### Single layers: electron affinity and band gap

For 14 single layers, the electron affinity and band gap were calculated at the HSE06+D3 level using VASP 6.6.1. The results are collected in the following table.

| crystal | electron affinity (eV) | band gap (eV) |
|---|---|---|
| MgCl2 | 1.719 | 7.50 |
| FeSn2C6N6 | 1.331 | 5.13 |
| InBr3 | 3.911 | 4.24 |
| AsSe2 | 3.187 | 2.63 |
| InS | 4.231 | 2.63 |
| Mg2Al2Se5 | 3.106 | 2.33 |
| Ga2Se5 | 3.647 | 2.33 |
| BiSe2 | 4.019 | 1.85 |
| SbSe2 | 3.786 | 1.69 |
| YSiTe3 | 4.521 | 1.65 |
| InSiTe3 | 4.192 | 1.49 |
| SiS | 4.437 | 1.08 |
| Hf2TiSe4S2 | 5.096 | 0.95 |
| ZrSn3Se8 | 5.646 | 0.79 |

The largest electron affinity in the table belongs to ZrSn3Se8, with 5.646 eV. The smallest belongs to FeSn2C6N6, with 1.331 eV. In general, the larger the electron affinity, the smaller the band gap, although the trend is not strict. An exception: InS has a larger electron affinity than SbSe2 (4.231 eV and 3.786 eV), but the band gap of InS, 2.63 eV, is larger than that of SbSe2, 1.69 eV. The tendency fails for InBr3 and Mg2Al2Se5 too. Although the electron affinity of InBr3, 3.911 eV, is larger than that of Mg2Al2Se5, 3.106 eV, the band gap of InBr3, 4.24 eV, is larger than that of Mg2Al2Se5, 2.33 eV.